### Films that contain calcium: mean nearest-neighbour distance and band gap

The table below lists the mean nearest-neighbour distance and band gap of 10 films that contain calcium, as calculated with PBE in CP2K.

\begin{tabular}{lrrrr}
\hline
crystal & crystal structure & film & mean nearest-neighbour distance (Å) & band gap (eV) \\
\hline
CaSiGe(11-20) & R3m & 3.9 Å & 2.56 & 0.1 \\
K3Ca3Se2C3O7F3(11-20) & – & 8 Å, Se at the surface & 1.82 & 2.7 \\
CaSi(001) & Cmcm & 3.9 Å & 2.68 & 0.0 \\
Ca2CuO3(001) & – & 12 Å, Ca at the surface & 2.09 & 0.0 \\
Ca3Mo3Se4O8(001) & – & 8 Å, Se at the surface & 2.01 & 0.8 \\
Ca2N(11-20) & – & 9 Å, Ca at the surface & 2.30 & 0.0 \\
Ca3Sn2Br10(001) & – & 11 Å, Sn at the surface & 2.86 & 2.8 \\
CaCl2(111) & – & 8 Å, Cl at the surface & 2.90 & 5.1 \\
Ca2BrF3(010) & – & 7 Å, Br at the surface & 2.36 & 4.8 \\
CaTa2O6(100) & P4\_2/mnm & 9.8 Å & 1.95 & 3.0 \\
\hline
\end{tabular}

For this set, the mean nearest-neighbour distance and the band gap appear to be unrelated. The mean nearest-neighbour distance ranges from 1.82 Å for K3Ca3Se2C3O7F3(11-20) to 2.90 Å for CaCl2(111). The mean nearest-neighbour distance of Ca3Sn2Br10(001), 2.86 Å, lies close to that of CaCl2(111), 2.90 Å. The band gap, however, is 2.8 eV for Ca3Sn2Br10(001) and 5.1 eV for CaCl2(111).